### Films with (110) faces: mean nearest-neighbour distance, work function and surface energy

Here are 14 films with (110) faces with their mean nearest-neighbour distance, work function and surface energy. The values come from r2SCAN calculations run in the unnamed code.

| crystal | crystal structure | film | mean nearest-neighbour distance (Å) | work function (eV) | surface energy (J/m²) |
|---|---|---|---|---|---|
| Y4HfN5(110) | I4/m | 10.7 Å | 2.2697 | 1.833 | 1.9 |
| Hf3CN2(110) | I4/mmm | 6.9 Å | 2.2154 | 2.506 | 1.7 |
| Ac(110) | fcc | 5.9 Å | 3.8797 | 2.613 | 0.7 |
| LaInCu2(110) | Heusler | 9.6 Å | 2.7696 | 2.953 | 1.0 |
| Ti(110) | fcc | 8.6 Å | 2.7809 | 3.280 | 2.0 |
| NbC(110) | rock salt | 6.3 Å | 2.1123 | 3.903 | 3.2 |
| Ta5CoMo4(110) | P4/mmm | 4.5 Å | 2.5583 | 4.582 | 2.8 |
| AlCoAg(110) | I4mm | 10.2 Å | 2.4569 | 4.658 | 1.7 |
| Ta4WMo5(110) | P4/mmm | 6.8 Å | 2.7212 | 4.698 | 3.1 |
| Mo(110) | bcc | 6.7 Å | 2.6616 | 4.704 | 3.2 |
| CuP2(110) | P2_1/c | 10.6 Å | 2.2244 | 4.746 | 0.8 |
| W4Mo3(110) | I4/mmm | 8.9 Å | 2.6666 | 4.782 | 3.3 |
| RuO2(110) | Pa-3 | 5.1 Å | 1.8838 | 4.895 | 2.0 |
| FeSi(110) | CsCl type | 5.8 Å | 2.3450 | 4.931 | 2.0 |

Mean nearest-neighbour distance and work function show no clear connection in this set of crystals. The mean nearest-neighbour distance runs from 1.8838 Å for RuO2(110) up to 3.8797 Å for Ac(110).